## Results for crystals that contain magnesium: Poisson's ratio and shear modulus

Below are 10 crystals that contain magnesium with their Poisson's ratio and shear modulus. All values were calculated with rigid-ion Morse in LAMMPS.

| crystal | structure | Poisson's ratio | shear modulus (GPa) |
|---|---|---|---|
| MgNi3O4 | Pm-3m | 0.25 | 111.8 |
| MgSiO3 | C2/m | 0.26 | 81.2 |
| MgGeSnO5 | Amm2 | 0.31 | 76.2 |
| MgSnO3 | R-3 | 0.30 | 68.9 |
| CaMgFe4O8 | R3m | 0.35 | 59.9 |
| Mg3ZnSi2O8 | P-3m1 | 0.32 | 47.0 |
| MgTiO3 | C2/m | 0.38 | 37.5 |
| MgCo7O8 | P3m1 | 0.37 | 33.2 |
| MgCo5O6 | Cm | 0.37 | 33.0 |
| Mg4ZrSnO8 | F-43m | 0.40 | 33.0 |

On the whole, crystals with a higher shear modulus have a lower Poisson's ratio, though not without exceptions. Take MgTiO3 and MgCo5O6, which do not fit: the shear modulus of MgTiO3 is higher (37.5 GPa, against 33.0 GPa for MgCo5O6), whilst its Poisson's ratio is higher (0.38, against 0.37). The Poisson's ratio is highest for Mg4ZrSnO8, at 0.40, and lowest for MgNi3O4, at 0.25.